The table lists maximum atomic spin moments for 14 crystals that contain cerium, calculated with r2SCAN in VASP. All structures had been relaxed with PBEsol before these calculations. The mean atomic mass is derived from the formula rather than computed.

```
crystal   structure  max. spin moment of an atom (μB)  mean atomic mass (u)
CeB6          Pm-3m                              0.83                 29.28
CeAsO4       I4_1/a                              0.96                 46.51
CeFePO       P4/nmm                              0.54                 60.73
LaCeCl6         P-6                              0.97                 61.47
CeAlSi       I4_1md                              0.91                 65.06
CeMnAsO      P4/nmm                              3.29                 71.49
CeZn5        P6/mmm                              0.90                 77.84
CeCu2Ge2     I4/mmm                              0.74                 82.49
Ce2AsN         P3m1                              0.88                 92.29
CeAg2Ge2     I4/mmm                              0.91                100.22
CeAgSn       P6_3mc                              0.96                122.23
CeGa2Ir2     I4/mmm                              0.88                132.80
CeIr3B        Pm-3m                              0.41                145.52
CeAuBiSb       Pmm2                              0.84                166.96
```

The maximum atomic spin moment is largest for CeMnAsO, at 3.29 μB, and smallest for CeIr3B, at 0.41 μB. No clear link between the mean atomic mass and the maximum atomic spin moment appears here. Of the crystals listed, 3 contain arsenic. Their mean maximum atomic spin moment is 1.71 μB, compared with 0.81 μB for the others.